Calculations with SevenNet 0.13.0 at the SevenNet-0 level supply the formation energy, minimum optical phonon frequency and maximum zone-centre phonon frequency without LO shift of the 10 crystals of space group Pmm2 assembled in the table.

| crystal | formation energy (eV/atom) | min. optical phonon at Γ (cm⁻¹) | max. phonon at Γ, no LO shift (cm⁻¹) |
|---|---|---|---|
| ZrTiGe2O6 | -2.2290 | -188.8 | 885 |
| NaLiTa2O6 | -2.6781 | 69.3 | 846 |
| LiTi2BiO6 | -2.5035 | 53.2 | 762 |
| Sr2NbBiO6 | -2.3801 | -84.7 | 747 |
| HfMoN2 | -0.9734 | 105.6 | 579 |
| ZrMoN2 | -0.9099 | 126.7 | 566 |
| GaIn7N8 | -0.0008 | 75.9 | 557 |
| MgZn2Se3 | -0.8899 | 41.2 | 272 |
| CaSe3 | -0.8804 | -119.1 | 223 |
| BaPd2BiSb | -0.7399 | -35.1 | 155 |

On the whole, the formation energy and the maximum zone-centre phonon frequency without LO shift move in opposite directions: where the formation energy is higher, the maximum zone-centre phonon frequency without LO shift is usually lower. One pair that goes against it is ZrTiGe2O6 and LiTi2BiO6. Although ZrTiGe2O6 has the higher formation energy, -2.2290 eV/atom compared with -2.5035 eV/atom, its maximum zone-centre phonon frequency without LO shift of 885 cm⁻¹ is higher than the 762 cm⁻¹ of LiTi2BiO6. Imaginary phonon frequencies appear in the table with a negative sign. Wherever they occur, the structure in its present form is not stable.